Crystals of space group I-4, calculated formation energy, band gap and density

Below are formation energy, band gap and density of 17 crystals of space group I-4. All values come from PBEsol calculations in VASP.

\begin{tabular}{lrrr}
\hline
crystal & formation energy (eV/atom) & band gap (eV) & density (g/cm³) \\
\hline
ZrHfSi2O8 & -3.2379 & 4.340 & 6.5 \\
ScHf2TaO8 & -3.4292 & 3.701 & 9.2 \\
BaCdW2O8 & -2.2190 & 2.706 & 7.1 \\
ZrTiS4 & -1.1192 & 1.506 & 2.8 \\
AlAg2BSe4 & -0.3117 & 1.248 & 5.5 \\
Al2HgTe4 & -0.3383 & 1.124 & 5.7 \\
GaCu2BSe4 & -0.2868 & 0.922 & 5.7 \\
ScCdSbS4 & -0.7042 & 0.905 & 3.6 \\
GaInHgTe4 & -0.2623 & 0.589 & 6.5 \\
LiGaHg2Te4 & -0.3566 & 0.494 & 6.5 \\
VGaCu2Se4 & -0.3717 & 0.290 & 5.5 \\
CaCu2GeTe4 & -0.2968 & 0.000 & 5.2 \\
Cu2GeSnP4 & -0.0319 & 0.000 & 4.7 \\
Si2Ge4SnPb & 0.1139 & 0.000 & 5.5 \\
AgPbBO4 & -1.2179 & 0.000 & 6.7 \\
GaInNiTe4 & -0.1661 & 0.000 & 6.2 \\
Ge5SnPb4 & 0.2363 & 0.000 & 7.0 \\
\hline
\end{tabular}

In most cases, the formation energy decreases as the band gap increases. GaCu2BSe4 departs from this. Its band gap is larger than that of AgPbBO4 (0.922 eV against 0.000 eV), yet its formation energy is higher (-0.2868 eV/atom against -1.2179 eV/atom).